The table below lists the band gaps of 11 crystals that contain bromine, calculated with r2SCAN in GPAW. Before these calculations, the structures had been relaxed with a different method, PBE+D3(BJ). The mean atomic mass is not a calculated result. It follows directly from the formula.

```
crystal     structure  band gap (eV)  mean atomic mass (u)
ScAuBr4          C2/m          0.985                    94
GaAuBr4          C2/m          1.938                    98
ScCuBr2Cl2         Cm          0.843                    57
MgB2Br8         P-3m1          2.604                    62
YTaBr8             P2          1.633                    91
ScNbP2Br2          Pm          0.807                    60
InAuBr4          C2/m          0.839                   105
VBr2        CdI2 type          2.117                    70
GaCuBr4          P2/m          0.404                    75
TaAsBr          P-6m2          0.000                   112
CuBr2          P4/mmm          0.000                    74
```

Mean band gap: 0.416 eV for the 3 crystals that contain copper, 1.365 eV for all others. In this table, mean atomic mass and band gap show no clear relation.